# Density and net spin moment per atom computed for crystals of space group P-3m1

We calculated the density and net spin moment per atom of 12 crystals of space group P-3m1 with PBE+D3(BJ), using VASP 6.6.1. The results are listed below.

| crystal | density (g/cm³) | net moment per atom (μB) |
|---|---|---|
| VPt3Se8 | 8.77 | 0.139 |
| VPt2Se6 | 8.43 | 0.146 |
| Hf3V2Se10 | 7.16 | 0.146 |
| VTeSe | 6.58 | 0.284 |
| VGeSe4 | 5.90 | 0.155 |
| Zr2VSnSe8 | 5.85 | 0.095 |
| VSnSe2S2 | 5.17 | 0.188 |
| Al2CuSnO6 | 4.99 | 0.118 |
| VMoS4 | 4.52 | 0.128 |
| ZrVO4 | 4.51 | 0.167 |
| MnO2 | 4.41 | 1.000 |
| VAg2F6 | 3.67 | 0.111 |

The density is highest for VPt3Se8, at 8.77 g/cm³, and lowest for VAg2F6, at 3.67 g/cm³. Sorting the rows by density leaves the net spin moment per atom without any recognisable pattern. For the 7 entries that contain selenium, the mean density comes to 6.84 g/cm³. The other entries average 4.42 g/cm³.